**Table of volume per atom, bulk modulus and Young's modulus for crystals of three elements**

The table lists volume per atom, bulk modulus and Young's modulus for 13 crystals of three elements, calculated with r2SCAN in the unnamed code.

\begin{tabular}{lrrrr}
\hline
crystal & structure & volume per atom (Å³) & bulk modulus (GPa) & Young's modulus (GPa) \\
\hline
MgAl3B8 & Pmmm & 8.589 & 190.2 & 275 \\
Ta5Mo3N8 & Amm2 & 10.391 & 358.8 & 491 \\
TiRuO4 & P-42\_1m & 10.433 & 258.1 & 268 \\
TiNb2N3 & P-6m2 & 10.483 & 309.1 & 489 \\
Sc2AlN3 & I4/mmm & 10.488 & 218.8 & 406 \\
Ti3Co4Ag & R-3m & 12.829 & 191.6 & 144 \\
V2Cd2O7 & C2/m & 14.061 & 95.5 & 82 \\
TaAg2Pt2 & Cm & 16.216 & 189.1 & 194 \\
TaNb2W & Heusler & 17.348 & 214.2 & 153 \\
HfNbGe2 & P4/mmm & 18.886 & 134.9 & 160 \\
InAg2Au & P-3m1 & 18.906 & 89.5 & 41 \\
Th4AsP3 & Im-3m & 22.992 & 107.5 & 104 \\
SrNiBr6 & R-3m & 30.480 & 13.0 & 17 \\
\hline
\end{tabular}

The largest volume per atom in the table belongs to SrNiBr6 (30.480 Å³), the smallest to MgAl3B8 (8.589 Å³). Young's modulus and volume per atom tend to move in opposite directions in this table. HfNbGe2 and V2Cd2O7 deviate from this tendency. HfNbGe2 has the higher Young's modulus of the two (160 GPa against 82 GPa), yet its volume per atom is larger than that of V2Cd2O7 (18.886 Å³ against 14.061 Å³). The 3 crystals that contain nitrogen have a mean volume per atom of 10.454 Å³. The others have a mean of 17.074 Å³.